# Volume per atom and Debye temperature for a set of crystals of three elements

Each row holds one of 16 crystals of three elements, together with its volume per atom and Debye temperature. The values come from SevenNet-l3i5 calculations run in SevenNet.

| crystal | structure | volume per atom (Å³) | elastic Debye temperature (K) |
|---|---|---|---|
| Zn5Te4S | R3m | 27.7 | 213.8 |
| Cd6TeS5 | P3m1 | 27.7 | 193.8 |
| Al2SbP | P-4m2 | 25.4 | 334.8 |
| Si2Ge3Sn | Imm2 | 24.0 | 294.1 |
| SrSnF4 | R-3m | 16.8 | 311.5 |
| BaPt4O8 | R-3m | 16.5 | 262.0 |
| Ta2Al3Ir | P6_3/mmc | 15.6 | 304.3 |
| MnFePt6 | P4/mmm | 14.9 | 296.3 |
| CrAlMo | I4mm | 14.0 | 401.7 |
| W4Si7Ge | Imm2 | 13.9 | 432.2 |
| Ta2Co9W | P-3m1 | 11.9 | 421.6 |
| MgHfO3 | Cm | 11.0 | 412.2 |
| HfVN2 | P4/mmm | 10.5 | 440.7 |
| WMoN2 | Pmc2_1 | 10.4 | 455.2 |
| TaV3B4 | P-1 | 9.7 | 675.6 |
| VMoN2 | Pmm2 | 9.5 | 657.0 |

Sorting by volume per atom brings out a trend: the Debye temperature is mostly lower where the volume per atom is larger, even if not in every case. One exception is Al2SbP: its volume per atom is larger than that of BaPt4O8 (25.4 Å³ against 16.5 Å³), yet its Debye temperature is higher, at 334.8 K against 262.0 K.

Likewise, SrSnF4 has a larger volume per atom than MnFePt6 (16.8 Å³ and 14.9 Å³, respectively), while its Debye temperature is higher than that of MnFePt6 (311.5 K against 296.3 K). Averaged over the 3 crystals that contain vanadium, the Debye temperature is 591.1 K, against 333.3 K for the rest.